I computed the volume per atom, band gap and density of 18 crystals that contain oxygen at the LDA level with GPAW 26.7.0, and the table below summarizes the values. The column with the mean atomic mass is determined by the formula of each crystal rather than by the calculations. With LDA, calculated band gaps usually come out smaller than experiment. Volumes obtained with LDA are usually slightly smaller than measured ones, so the densities here are likely slightly too high.

| crystal | structure | volume per atom (Å³) | mean atomic mass (u) | band gap (eV) | density (g/cm³) |
|---|---|---|---|---|---|
| LuAlO3 | R3c | 9.766 | 49.99 | 5.3 | 8.50 |
| LiGeBO4 | I-4 | 9.789 | 22.05 | 4.7 | 3.74 |
| Sr2TaGaO6 | I4/m | 11.931 | 52.19 | 4.2 | 7.26 |
| HfGeO4 | I4_1/a | 10.049 | 52.52 | 4.2 | 8.68 |
| Ca2ZrSnO6 | Fm-3m | 12.878 | 38.61 | 4.0 | 4.98 |
| LaYH6O6 | P-6 | 8.756 | 23.56 | 3.8 | 4.47 |
| Lu2VAsO8 | I-4m2 | 12.244 | 50.32 | 3.6 | 6.82 |
| Li2O | rutile | 9.265 | 9.96 | 3.4 | 1.78 |
| BaO | P4/nmm | 19.174 | 76.66 | 3.3 | 6.64 |
| TaAlO4 | P-4m2 | 9.482 | 45.32 | 3.1 | 7.94 |
| SrCaTi2O6 | P4/mmm | 11.288 | 31.94 | 1.9 | 4.70 |
| NaSbO3 | R3c | 11.081 | 38.55 | 1.7 | 5.78 |
| CdSnO3 | R-3 | 12.482 | 55.82 | 1.3 | 7.43 |
| ZnO | rock salt | 9.295 | 40.69 | 1.1 | 7.27 |
| CeZrS2O2 | R3m | 17.524 | 54.58 | 1.0 | 5.17 |
| HgO | zinc blende | 17.021 | 108.29 | 0.0 | 10.56 |
| CO2 | fluorite | 6.984 | 14.67 | 0.0 | 3.49 |
| CoAgO2 | R-3m | 10.059 | 49.70 | 0.0 | 8.20 |

Within this set, the band gap and the mean atomic mass vary without any evident connection.